**Films with (010) faces: density of states near the Fermi level and mean nearest-neighbour distance**

This table collects calculated density of states near the Fermi level and mean nearest-neighbour distance for 19 films with (010) faces, obtained with PBE as implemented in the unnamed code.

| crystal | crystal structure | film | DOS within 0.2 eV of the Fermi level (states/eV per atom) | mean nearest-neighbour distance (Å) |
|---|---|---|---|---|
| TiMo(010) | Cmmm | 21.0 Å | 1.224 | 2.68 |
| HfTiSi2(010) | Pmc2_1 | 5.1 Å | 1.112 | 2.52 |
| TiW2(010) | Cmmm | 13.5 Å | 1.063 | 2.70 |
| Ni3RuN(010) | C2/m | 8.9 Å | 0.986 | 1.88 |
| Ti3Al2Mo5(010) | – | 12 Å, Al at the surface | 0.959 | 2.65 |
| FeB(010) | Pnma | 8.8 Å | 0.878 | 1.93 |
| Zr3RuW2Si3(010) | Amm2 | 6.1 Å | 0.876 | 2.58 |
| Hf3CoPd2Ge3(010) | Amm2 | 5.9 Å | 0.774 | 2.61 |
| HfWO4(010) | Cmmm | 10.5 Å | 0.682 | 2.00 |
| VW2N3(010) | Amm2 | 4.3 Å | 0.679 | 2.06 |
| CoAgSn2(010) | Pmn2_1 | 13.8 Å | 0.677 | 2.66 |
| In2Ni3Sb2(010) | Cm | 6.1 Å | 0.611 | 2.57 |
| CrSb2(010) | Pnnm | 6.9 Å | 0.601 | 2.76 |
| HfTiMo2C4(010) | C2/m | 7.8 Å | 0.583 | 2.08 |
| ScNbSi2(010) | Pmc2_1 | 15.6 Å | 0.560 | 2.54 |
| W2MoN3(010) | Cm | 8.6 Å | 0.549 | 2.12 |
| CuSn4(010) | Ccce | 12.1 Å | 0.443 | 2.77 |
| NiPdSiGe(010) | Pmn2_1 | 17.2 Å | 0.417 | 2.39 |
| MnZnPd4(010) | P2_1/m | 8.3 Å | 0.359 | 2.59 |

Of all entries, TiMo(010) has the highest density of states near the Fermi level (1.224 states/eV per atom) and MnZnPd4(010) the lowest (0.359 states/eV per atom). Between density of states near the Fermi level and mean nearest-neighbour distance, the table shows no evident trend.